For 10 crystals of space group Cmmm, the table gives the mean nearest-neighbour distance, formation energy and shear modulus as calculated with SevenNet-0. The calculations were run in SevenNet 0.13.0. The mean atomic mass is taken from the formula of each crystal and does not come from the calculations.

| crystal | mean nearest-neighbour distance (Å) | mean atomic mass (u) | formation energy (eV/atom) | shear modulus (GPa) |
|---|---|---|---|---|
| Sc4GaInBi2N8 | 2.2500 | 56 | -0.6472 | 84.4 |
| PtRhO4 | 1.9941 | 60 | -0.6238 | 65.7 |
| GeTeO4 | 1.9947 | 44 | -1.1645 | 62.9 |
| HfNbO4 | 2.0754 | 56 | -2.9630 | 61.4 |
| Mg3ZnS2O2 | 2.2846 | 29 | -1.4553 | 58.4 |
| Mo5B6 | 2.0495 | 50 | -0.5625 | 52.8 |
| Fe5Ni | 2.4466 | 56 | 0.0064 | 51.2 |
| ZrHfS2O2 | 2.2574 | 61 | -2.3752 | 49.6 |
| YbPd4Pt | 2.7303 | 132 | -0.4777 | 45.1 |
| Zr2VW3 | 2.6675 | 131 | -0.0079 | 26.8 |

The two ends of the shear modulus column are Sc4GaInBi2N8, whose value of 84.4 GPa is the highest, and Zr2VW3, whose value of 26.8 GPa is the lowest. Across most of the table, the crystals with a higher shear modulus are the ones with a smaller mean nearest-neighbour distance. One exception is Sc4GaInBi2N8 compared with GeTeO4: its shear modulus is higher, 84.4 GPa against 62.9 GPa, but its mean nearest-neighbour distance of 2.2500 Å is larger than the 1.9947 Å of GeTeO4.